### Gap between filled and empty levels and maximum atomic spin moment across point defects in crystals that contain nitrogen

This table holds gap between filled and empty levels and maximum atomic spin moment for 14 point defects in crystals that contain nitrogen, all calculated in SIESTA 5.4.2 at the PBEsol level.

<table>
<tr><th>crystal</th><th>crystal structure</th><th>defect</th><th>gap between filled and empty levels (eV)</th><th>max. spin moment of an atom (μB)</th></tr>
<tr><td>TaNb2N3</td><td>R32</td><td>Nb vacancy, −1% biaxial strain in the (0001) plane, cell of 23 atoms</td><td>0.000</td><td>0.12</td></tr>
<tr><td>BN</td><td>Cmc2_1</td><td>Si-doped, +1% biaxial strain in the (11-20) plane, cell of 32 atoms</td><td>0.102</td><td>0.26</td></tr>
<tr><td>Ba2H3NO6</td><td>P-62m</td><td>La-doped, cell of 24 atoms</td><td>0.000</td><td>0.27</td></tr>
<tr><td>GaAl3N4</td><td>P-43m</td><td>C-doped, cell of 32 atoms</td><td>0.000</td><td>0.37</td></tr>
<tr><td>ZrHfN2F2</td><td>P-4m2</td><td>Hf vacancy, cell of 23 atoms</td><td>0.077</td><td>0.46</td></tr>
<tr><td>GaInN2</td><td>R3m</td><td>Ga vacancy, cell of 27 atoms</td><td>0.033</td><td>0.53</td></tr>
<tr><td>AlN</td><td>zinc blende</td><td>Al vacancy, cell of 31 atoms</td><td>0.654</td><td>0.54</td></tr>
<tr><td>AlGaIn2N4</td><td>I-4</td><td>Ga vacancy, cell of 31 atoms</td><td>0.192</td><td>0.57</td></tr>
<tr><td>ScInN2</td><td>P3m1</td><td>In vacancy, cell of 35 atoms</td><td>0.109</td><td>0.66</td></tr>
<tr><td>Si3Ge3N8</td><td>Pm</td><td>6.25% C</td><td>0.322</td><td>0.68</td></tr>
<tr><td>AlGa3In2N6</td><td>Cm</td><td>Ga vacancy (site 3 of 3), cell of 23 atoms</td><td>0.000</td><td>0.71</td></tr>
<tr><td>SiGeN2O</td><td>Cm</td><td>Ge vacancy, −2.25% biaxial strain in the (100) plane, cell of 29 atoms</td><td>0.137</td><td>0.77</td></tr>
<tr><td>Ge3N4</td><td>P6_3/m</td><td>Ge vacancy, cell of 27 atoms</td><td>0.000</td><td>0.90</td></tr>
<tr><td>Si2GeN4</td><td>Pm</td><td>Ge vacancy (site 2 of 2), cell of 27 atoms</td><td>0.000</td><td>0.92</td></tr>
</table>

The Ga vacancy in GaInN2 and the Al vacancy in AlN have nearly the same maximum atomic spin moment (0.53 μB, 0.54 μB) but clearly different gap between filled and empty levels (0.033 eV, 0.654 eV). Maximum atomic spin moment and gap between filled and empty levels show no clear relation in this table.